## Minimum direct gaps across crystals with the cubic perovskite structure

This table gives calculated minimum direct gaps for 10 crystals with the cubic perovskite structure. The calculations used GLLB-SC and were run in GPAW 26.7.0. Before the calculations, each structure was relaxed with PBEsol. No calculation was needed for the mean atomic mass. It is fixed by each formula.

```
crystal  mean atomic mass (u)  minimum direct gap (eV)
CsPbI3                  144.2                      2.2
PbTiO3                   60.6                      3.1
PbZrO3                   69.3                      4.6
CaTiO3                   27.2                      4.4
BaTiO3                   46.6                      3.8
HfPbO3                   86.7                      4.7
HfGeO3                   59.8                      3.9
CsCdF3                   60.5                      7.5
CsSnBr3                  98.3                      0.7
TiSnO3                   42.9                      2.2
```

The minimum direct gap is largest for CsCdF3 (7.5 eV) and smallest for CsSnBr3 (0.7 eV). The minimum direct gap does not follow the mean atomic mass in any clear way. PbTiO3 and CsCdF3 are almost level in mean atomic mass, at 60.6 u and 60.5 u. In minimum direct gap they are well apart, at 3.1 eV and 7.5 eV.